## Density and volume per atom across crystals that contain vanadium

For 6 crystals that contain vanadium we have calculated the density and volume per atom with MS2, and the runs were done in VASP. The results are tabulated below. The mean atomic mass is not a calculated result. It follows directly from the formula.

```
crystal   structure  mean atomic mass (u)  density (g/cm³)  volume per atom (Å³)
V3Si          Pm-3n                 45.23            5.859                12.819
V3Ge          Pm-3n                 56.36            7.099                13.185
V3Sn          Pm-3n                 67.88            7.546                14.939
Ti3VW2N6       Amm2                 53.86            9.402                 9.512
V3Pb          Pm-3n                 90.01            9.749                15.330
HfV         WC type                114.72           10.446                18.235
```

There is a general tendency in the table for a higher density to go with a higher mean atomic mass, although it does not hold for every pair. Compare Ti3VW2N6 and V3Ge. Although Ti3VW2N6 has the higher density (9.402 g/cm³, with 7.099 g/cm³ for V3Ge), its mean atomic mass is lower, at 53.86 u against 56.36 u. Volume per atom explains it: 13.185 Å³ for V3Ge and 9.512 Å³ for Ti3VW2N6. That difference outweighs the heavier atoms of V3Ge, so V3Ge ends up the less dense of the two.